For 11 crystals of space group Cmmm, the minimum optical phonon frequency and maximum zone-centre phonon frequency without LO shift were calculated with PET-OMAD-S using UPET, and the results are given below. The mean atomic mass is taken from the formula rather than from the calculations.

```
crystal	mean atomic mass (u)	min. optical phonon at Γ (cm⁻¹)	max. phonon at Γ, no LO shift (cm⁻¹)
TaRu3C4	67	-208.6	679.0
ZrHf	135	-66.0	125.8
HfSiSe4	87	-56.5	376.3
ZrHfSi2	81	-55.0	333.4
HfSiS4	56	-27.7	462.7
Au7Pd	186	61.5	170.2
Cu3Rh	73	89.0	273.7
TaW3Si8	80	114.1	405.0
W3MoSi8	73	122.6	422.7
HfSiO4	45	141.1	848.3
YSc7N8	32	163.3	662.9
```

At 848.3 cm⁻¹, the maximum zone-centre phonon frequency without LO shift of HfSiO4 is the highest in the table. The lowest is that of ZrHf, at 125.8 cm⁻¹. Across the table, the maximum zone-centre phonon frequency without LO shift tends to be lower in crystals whose mean atomic mass is higher. The tendency does not hold for HfSiSe4 and Cu3Rh. Although the mean atomic mass of HfSiSe4, 87 u, is higher than that of Cu3Rh, 73 u, its maximum zone-centre phonon frequency without LO shift of 376.3 cm⁻¹ is higher than the 273.7 cm⁻¹ of Cu3Rh. The phonon frequencies below follow the usual convention: a negative value marks an imaginary frequency, which means the structure is unstable in this form.